# Crystals of space group P-4m2 compared by lattice parameter a, transverse speed of sound and band gap

For 9 crystals of space group P-4m2, the table gives lattice parameter a, transverse speed of sound and band gap. The values come from RPBE calculations that I run in SIESTA. I include the mean atomic mass for comparison, but it comes straight from the formula, not from the calculations.

| crystal | mean atomic mass (u) | a (Å) | transverse speed of sound (km/s) | band gap (eV) |
|---|---|---|---|---|
| Cd2SeS | 84 | 4.323 | 1.821 | 0.912 |
| Hg4TeS3 | 128 | 4.371 | 1.494 | 0.000 |
| Al2SbAs | 63 | 4.266 | 2.970 | 0.802 |
| Ge2SnPb | 118 | 4.555 | 1.923 | 0.000 |
| In2AsP | 84 | 4.361 | 2.376 | 0.000 |
| Zn2SeS | 60 | 3.993 | 2.330 | 1.717 |
| SiGe2Sn | 73 | 4.228 | 2.878 | 0.000 |
| NbGe2Sn | 89 | 4.367 | 1.116 | 0.000 |
| Mg2SeS | 40 | 4.200 | 2.780 | 2.896 |

Of all the crystals here, Al2SbAs comes out with the highest transverse speed of sound (2.970 km/s), while NbGe2Sn has the lowest (1.116 km/s). On the whole, the mean atomic mass falls as the transverse speed of sound rises: where the transverse speed of sound is higher, the mean atomic mass tends to be lower. Al2SbAs and Mg2SeS go against this: Al2SbAs has the higher transverse speed of sound (2.970 km/s against 2.780 km/s), yet its mean atomic mass is higher, 63 u against 40 u.